## Calculated minimum direct gaps for crystals that contain cadmium

The table lists the minimum direct gaps of 11 crystals that contain cadmium, calculated with PBE0@PBE in GPAW 26.7.0. The geometries used here were relaxed with PBEsol beforehand. Unlike the other columns, the mean atomic mass is taken from the formula.

| crystal | structure | minimum direct gap (eV) | mean atomic mass (u) |
|---|---|---|---|
| Cd3TeSe2 | P3m1 | 1.565 | 103.8 |
| Cd2TeSe | P-4m2 | 1.994 | 107.8 |
| ZnCd5Se4S2 | P3m1 | 2.263 | 84.0 |
| CaZnCd2O4 | Amm2 | 2.636 | 49.3 |
| Zn3CdSeS3 | P3m1 | 3.222 | 60.5 |
| CdZnS2 | P-4m2 | 3.257 | 60.5 |
| Mg3CdS4 | P3m1 | 4.003 | 39.2 |
| Y3AlCdS7 | P6_3 | 4.010 | 52.5 |
| Cd2As2O7 | C2/m | 4.622 | 44.2 |
| CdAl2O4 | spinel | 5.134 | 32.9 |
| Mg3CdF8 | Cmmm | 8.279 | 28.1 |

Mean atomic mass and minimum direct gap mostly run opposite: a higher mean atomic mass usually comes with a smaller minimum direct gap. CdZnS2 and CaZnCd2O4 are an exception. With 60.5 u against 49.3 u, CdZnS2 has the higher mean atomic mass, yet its minimum direct gap of 3.257 eV is larger than the 2.636 eV of CaZnCd2O4.